# Crystals of space group Cm that contain phosphorus: mean nearest-neighbour distance and band gap

Calculated mean nearest-neighbour distance and band gap (method LDA, code VASP) are tabulated for 8 crystals of space group Cm that contain phosphorus.

\begin{tabular}{lrr}
\hline
crystal & mean nearest-neighbour distance (Å) & band gap (eV) \\
\hline
AlGa2InP4 & 2.362 & 1.185 \\
TaNb5P6 & 2.507 & 0.000 \\
TaReWAsP2 & 2.458 & 0.000 \\
AlIn4Sb2P3 & 2.555 & 0.000 \\
Al3In3SbP5 & 2.416 & 1.224 \\
TaNbWAsP2 & 2.493 & 0.000 \\
Al2Ga3As2P3 & 2.360 & 1.314 \\
MgVPO6 & 1.646 & 2.118 \\
\hline
\end{tabular}

Where the band gap is larger, the mean nearest-neighbour distance is usually smaller. Al3In3SbP5 has a larger band gap than AlGa2InP4, 1.224 eV against 1.185 eV, but a larger mean nearest-neighbour distance, 2.416 Å against 2.362 Å. This runs against the trend. AlIn4Sb2P3 has the largest mean nearest-neighbour distance in the table (2.555 Å), and MgVPO6 has the smallest mean nearest-neighbour distance (1.646 Å).